For 14 crystals of space group R3m, the density and mean nearest-neighbour distance were calculated with UPET at the PET-OMAD-S level and are given in the table. Unlike the other columns, the mean atomic mass is not calculated but taken from the formula.

<table>
<tr><th>crystal</th><th>density (g/cm³)</th><th>mean atomic mass (u)</th><th>mean nearest-neighbour distance (Å)</th></tr>
<tr><td>HfSi2N4</td><td>6.88</td><td>41.53</td><td>1.87</td></tr>
<tr><td>GaCuSe2</td><td>5.58</td><td>72.80</td><td>2.37</td></tr>
<tr><td>Co2Ni2RuSi10</td><td>5.21</td><td>41.14</td><td>2.30</td></tr>
<tr><td>InGaZnO4</td><td>6.37</td><td>44.85</td><td>1.98</td></tr>
<tr><td>MgSnAs2</td><td>4.41</td><td>73.21</td><td>2.58</td></tr>
<tr><td>GaInO2</td><td>5.38</td><td>54.14</td><td>1.97</td></tr>
<tr><td>Al4GaAs4P</td><td>3.78</td><td>50.83</td><td>2.43</td></tr>
<tr><td>In4CdAs4S</td><td>5.43</td><td>90.34</td><td>2.59</td></tr>
<tr><td>MgZn3Cd3Se7</td><td>5.20</td><td>79.32</td><td>2.50</td></tr>
<tr><td>TiTaCN</td><td>10.37</td><td>63.71</td><td>2.15</td></tr>
<tr><td>Si13Ge</td><td>2.57</td><td>31.27</td><td>2.35</td></tr>
<tr><td>Cd4HgSe4S</td><td>6.01</td><td>99.82</td><td>2.60</td></tr>
<tr><td>Nb2Ge3C5</td><td>6.00</td><td>46.38</td><td>2.01</td></tr>
<tr><td>BiAs</td><td>8.60</td><td>141.95</td><td>2.82</td></tr>
</table>

There is a tendency for the mean nearest-neighbour distance to be larger in crystals whose mean atomic mass is higher. The trend is broken by GaInO2 and Si13Ge. With 54.14 u, GaInO2 has a higher mean atomic mass than Si13Ge with 31.27 u, but the mean nearest-neighbour distance of GaInO2 (1.97 Å) is smaller than that of Si13Ge (2.35 Å). With 2.82 Å, BiAs has the largest mean nearest-neighbour distance in the table, while HfSi2N4 has the smallest, 1.87 Å. HfSi2N4 and Co2Ni2RuSi10 have nearly the same mean atomic mass (41.53 u and 41.14 u) but clearly different mean nearest-neighbour distances (1.87 Å and 2.30 Å).